## Crystals of space group I-4 that contain tellurium: minimum direct gap, density and lattice parameter a

For 8 crystals of space group I-4 that contain tellurium, the table gives the minimum direct gap, density and lattice parameter a as calculated with LDA using CP2K.

```
crystal     minimum direct gap (eV)  density (g/cm³)   a (Å)
ZnGa2Te4                       1.13             5.84  5.8903
Ga2HgTe4                       0.81             6.56  6.0525
Al2CdTe4                       1.84             5.18  6.0824
AlGaAg2Te4                     0.67             5.81  6.2431
AlGaCu2Te4                     0.70             5.76  5.9674
In2HgTe4                       0.51             6.61  6.1939
Al2HgTe4                       1.38             5.87  6.0764
YInAg2Te4                      1.08             5.74  6.4140
```

Across these crystals, the minimum direct gap gives no clear guide to the lattice parameter a.